### Crystals that contain bismuth: band gaps

Take 10 crystals that contain bismuth. Their band gaps were worked out with HSE06@PBE in GPAW, and that is what the table shows. The crystal structures were relaxed beforehand with r2SCAN+D3(BJ), and these calculations start from those structures. Unlike the other columns, the mean atomic mass follows from the formula alone.

| crystal | band gap (eV) | mean atomic mass (u) |
|---|---|---|
| Bi3SbTe6 (Cm) | 0.7 | 151 |
| BiSeI (Pnma) | 2.2 | 138 |
| BiBrO (P4/nmm) | 3.0 | 102 |
| Bi5AsTe5Se4 (P3m1) | 0.4 | 138 |
| BiBrO (Pnma) | 3.6 | 102 |
| BiSbTe3 (C2/m) | 0.5 | 143 |
| Bi2Sb2Te5Se (C2/m) | 0.4 | 138 |
| BiBr3 (C2/m) | 3.5 | 112 |
| Bi5Sb3Se12 (Pm) | 1.4 | 118 |
| BiSb3Te2Se4 (Pm) | 0.8 | 115 |

If you sort by mean atomic mass, the band gaps tend to drop as you go, so a higher mean atomic mass mostly goes with a smaller band gap. An exception is Bi3SbTe6: its mean atomic mass is higher than that of Bi5AsTe5Se4 (151 u against 138 u), yet its band gap is larger (0.7 eV against 0.4 eV). Averaged over the 3 crystals that contain bromine, the band gap is 3.4 eV. For the remaining ones it is 0.9 eV.